The following 8 sheets that contain chlorine were calculated with r2SCAN+D3(BJ) in VASP, and the table gives their energy above the bulk and band gap.

\begin{tabular}{lrrr}
\hline
crystal & form & energy above the bulk (J/m²) & band gap (eV) \\
\hline
YCl & 3 layers & 0.229 & 0.00 \\
TiClO & single layer & 0.284 & 0.00 \\
BiTeCl & 3 layers & 0.343 & 0.44 \\
Ti4BrN4Cl3 & 2 layers & 0.276 & 0.73 \\
Cd2I3Cl & single layer & 0.171 & 2.70 \\
SbAsI3Cl3 & single layer & 0.140 & 3.17 \\
CdCl2 & 3 layers & 0.205 & 4.36 \\
YCl3 & 2 layers & 0.156 & 5.39 \\
\hline
\end{tabular}

There is a tendency for the band gap to be smaller in crystals whose energy above the bulk is higher, with some exceptions. A counterexample is BiTeCl against YCl: its energy above the bulk is higher (0.343 J/m² against 0.229 J/m²), but its band gap of 0.44 eV is larger than the 0.00 eV of YCl.